# Table of density, Drude plasma energy and product of resistivity and mean free path for crystals that contain platinum

This table reports the density, Drude plasma energy and product of resistivity and mean free path of 9 crystals that contain platinum, calculated with PBEsol using GPAW 26.7.0.

```
crystal      structure  density (g/cm³)  Drude plasma energy (eV)  resistivity × mean free path (×10⁻¹⁶ Ω m²)
BaPtSb           P-6m2            8.698                     4.255                                        17.4
LiIn2Pt        Heusler           10.409                     7.024                                        11.7
Al2PtRh         P4/mmm           10.570                     6.402                                         9.6
TiAlPtRu          P4mm           10.782                     3.680                                        17.0
CoPtGe    half-Heusler           12.350                     5.383                                         9.7
Al2PtW          P4/mmm           12.372                     6.415                                         8.8
AgPt            P4/mmm           15.994                     6.897                                         8.2
PtRh             P-3m1           17.130                     7.042                                         4.7
Pt3Rh       Cu3Au type           19.447                     8.199                                         3.6
```

Across the table, the density ranges from 8.698 g/cm³ for BaPtSb to 19.447 g/cm³ for Pt3Rh. In most cases, a larger product of resistivity and mean free path goes together with a lower density. This does not hold for TiAlPtRu compared with LiIn2Pt. With a larger product of resistivity and mean free path, 17.0 ×10⁻¹⁶ Ω m² versus 11.7 ×10⁻¹⁶ Ω m², TiAlPtRu nonetheless has a higher density, 10.782 g/cm³ versus 10.409 g/cm³. On average, crystals that contain rhodium (3 of them) show a density of 15.716 g/cm³, and the others one of 11.768 g/cm³.